This brief covers 14 crystals that contain oxygen. Their band gap and volume per atom, as listed in the table, were calculated with PBEsol in VASP. Unlike the other columns, the mean atomic mass is determined by the formula alone.

| crystal | structure | mean atomic mass (u) | band gap (eV) | volume per atom (Å³) |
|---|---|---|---|---|
| Au2PbCO | Amm2 | 125.83 | 0.0 | 16.854 |
| NaFeO2 | R-3m | 27.71 | 0.0 | 10.496 |
| WSiGe2O8 | Cmm2 | 40.43 | 0.0 | 9.695 |
| Sr2Zr2Ni3O8 | I4/mmm | 44.12 | 0.0 | 12.537 |
| Mn2CoO4 | spinel | 33.26 | 0.0 | 9.494 |
| TiGaO3 | R3c | 33.12 | 0.0 | 10.208 |
| Ge2As2O | Cmc2_1 | 62.22 | 0.5 | 20.954 |
| Sr4Te3O | Pm-3m | 93.66 | 1.3 | 32.634 |
| CsNbO3 | cubic perovskite | 54.76 | 1.3 | 13.777 |
| Mg6SO5 | P2/m | 21.49 | 1.9 | 10.675 |
| Zn2SiO4 | Cmmm | 31.83 | 1.9 | 9.632 |
| Ba2BiPO6 | Fm-3m | 61.06 | 2.7 | 13.387 |
| Mg2Te3O8 | C2/c | 43.03 | 3.3 | 14.411 |
| Li7TaO6 | R3 | 23.25 | 4.4 | 9.184 |

The largest volume per atom in the table belongs to Sr4Te3O (32.634 Å³). The smallest belongs to Li7TaO6 (9.184 Å³). The table shows a tendency for volume per atom and mean atomic mass to increase together: where the volume per atom is larger, the mean atomic mass is mostly higher. The tendency does not hold for Mg6SO5 compared with Mn2CoO4. Although the volume per atom of Mg6SO5 is larger, 10.675 Å³ as opposed to 9.494 Å³, its mean atomic mass of 21.49 u is lower than the 33.26 u of Mn2CoO4.